Computed electron affinity and ionisation energy for a set of films that contain silicon

The data set covers 9 films that contain silicon. For each of them the electron affinity and ionisation energy were calculated in SIESTA with vdW-DF-cx, and the results are listed in the table. Structural relaxation was done in a separate, earlier step with PBEsol, and the values here were computed on the resulting structures.

| crystal | crystal structure | film | electron affinity (eV) | ionisation energy (eV) |
|---|---|---|---|---|
| La2Si3N4O3(100) | P-42_1m | 7.8 Å | 2.03 | 3.77 |
| HfSiC2(11-20) | – | 10 Å, Hf at the surface | 2.74 | 3.52 |
| Hf2TiSi3C6(11-20) | – | 10 Å, Ti at the surface | 3.31 | 3.85 |
| Hf2VSi3C6(11-20) | – | 10 Å, V at the surface | 4.20 | 4.26 |
| SiGeO4(110) | C222_1 | 10.0 Å | 4.22 | 8.02 |
| HfSiO4(110) | F-43m | 11.6 Å | 4.39 | 5.28 |
| Si3N4(0001) | P6_3/m | 4.4 Å | 4.62 | 5.83 |
| Si3Ge2C3(110) | Fmm2 | 9.5 Å | 4.67 | 4.73 |
| SiO2(0001) | P3_221 | 9.1 Å | 4.77 | 8.48 |

As a rule, though not without exceptions, the crystals whose ionisation energy is higher are also those whose electron affinity is larger. An example that runs the other way is SiGeO4(110), whose ionisation energy of 8.02 eV is higher than the 4.73 eV of Si3Ge2C3(110), while its electron affinity, 4.22 eV, is smaller than the 4.67 eV found for Si3Ge2C3(110). Splitting the table into the 4 crystals that contain carbon and all others gives mean ionisation energies of 4.09 eV and 6.28 eV, respectively.